### Silicon vacancies: defect formation energy and maximum shift of a host atom

Listed here are defect formation energy and maximum shift of a host atom for 9 silicon vacancies. They were obtained from calculations with UPET at the PET-OMAD-S level.

| crystal | crystal structure | defect | defect formation energy (eV) | max. shift of a host atom (Å) |
|---|---|---|---|---|
| SiGeSe2S2 | C2 | Si vacancy, cell of 29 atoms | 3.32 | 2.1 |
| Si4GeSn5 | R3m | Si vacancy (next to 3 Ge and 1 Sn), cell of 29 atoms | -0.51 | 1.9 |
| Si6GeC5 | P31m | Si vacancy (site 3 of 3), cell of 35 atoms | 2.20 | 1.8 |
| Si9Ge | R3m | Si vacancy (site 7 of 9), cell of 39 atoms | 2.52 | 1.6 |
| SiGe7 | Pmm2 | Si vacancy, +3% biaxial strain in the (100) plane, cell of 31 atoms | 2.46 | 0.4 |
| MoSiGe | I4mm | Si vacancy, cell of 26 atoms | 1.82 | 0.2 |
| Ti7NiSi8 | Cm | Si vacancy (site 6 of 6), cell of 31 atoms | 2.24 | 0.2 |
| PtSi | Pnma | Si vacancy, cell of 31 atoms | 1.20 | 0.1 |
| Mo3Si | Pm-3n | Si vacancy, cell of 31 atoms | 4.26 | 0.0 |

The maximum shift of a host atom and the defect formation energy show no consistent trend with respect to each other here. The maximum shift of a host atom ranges from 0.0 Å for the Si vacancy in Mo3Si to 2.1 Å for the Si vacancy in SiGeSe2S2.

Only neutral defects are considered. Atoms are exchanged with the pure elements.